## Mean nearest-neighbour distance and formation energy of crystals of space group P6_3/mmc that contain boron

For 10 crystals of space group P6_3/mmc that contain boron the calculated mean nearest-neighbour distance and formation energy are given below. The calculations used PBEsol and were run in VASP. The mean atomic mass needs no calculation, since it follows from the formula of each crystal.

| crystal | mean nearest-neighbour distance (Å) | formation energy (eV/atom) | mean atomic mass (u) |
|---|---|---|---|
| Ca3BPO3 | 1.9484 | -2.435 | 26 |
| Sr3BPO3 | 2.0389 | -2.397 | 44 |
| Ru2B3 | 2.0440 | -0.366 | 47 |
| Rh5B4 | 2.1191 | -0.397 | 62 |
| Ba3BPO3 | 2.1288 | -2.340 | 63 |
| Cr2AlB | 2.1509 | -0.129 | 35 |
| Ti2SnB | 2.3853 | -0.563 | 56 |
| InGeB | 2.4326 | 0.419 | 66 |
| AgPbB | 2.5604 | 1.111 | 109 |
| Zr2InB | 2.5672 | -0.462 | 77 |

Of all entries, Zr2InB shows the largest mean nearest-neighbour distance (2.5672 Å) and Ca3BPO3 the smallest (1.9484 Å). In most pairs of crystals, the one with the higher mean atomic mass also has the larger mean nearest-neighbour distance. For Ru2B3 and Cr2AlB the order is different: Ru2B3 has the higher mean atomic mass (47 u versus 35 u), while its mean nearest-neighbour distance (2.0440 Å) is smaller than that of Cr2AlB (2.1509 Å). Ba3BPO3 and Ti2SnB form another exception: Ba3BPO3 has the higher mean atomic mass (63 u against 56 u), yet its mean nearest-neighbour distance, 2.1288 Å, is smaller than the 2.3853 Å of Ti2SnB. The series Ca3BPO3 1.9484 Å, Sr3BPO3 2.0389 Å, Ba3BPO3 2.1288 Å shows the mean nearest-neighbour distance increasing with each step down the group.